# Crystals of space group P-6m2: calculated volume per atom, density of states near the Fermi level and formation energy

The volume per atom, density of states near the Fermi level and formation energy of 9 crystals of space group P-6m2 were determined by r2SCAN calculations in VASP and are presented below. The mean atomic mass listed in the table is derived from the composition rather than from the calculations.

```
crystal    volume per atom (Å³)  DOS within 0.2 eV of the Fermi level (states/eV per atom)  mean atomic mass (u)  formation energy (eV/atom)
HfPt4Ge                   16.29                                                      0.490                 171.9                       -0.60
HfTaWC                    15.24                                                      0.778                 138.8                       -0.22
TaNbRuC                   13.80                                                      0.586                  96.7                       -0.46
Cu3Ag3Sn2                 16.59                                                      0.253                  94.0                        0.11
InCu2Ag                   17.78                                                      0.326                  87.4                        0.20
Co6NiPt                   11.36                                                      0.557                  75.9                       -0.07
ZrTiInC                   16.75                                                      0.277                  66.5                       -0.81
AlInGe4N2                 17.55                                                      0.268                  57.5                        0.32
NbVN2                      9.75                                                      0.124                  43.0                       -1.31
```

Crystals with a higher density of states near the Fermi level tend to have a higher mean atomic mass. A counterexample is given by TaNbRuC and HfPt4Ge. With a density of states near the Fermi level of 0.586 states/eV per atom, TaNbRuC exceeds HfPt4Ge (0.490 states/eV per atom) in this respect, but its mean atomic mass, 96.7 u, is lower than the 171.9 u found for HfPt4Ge.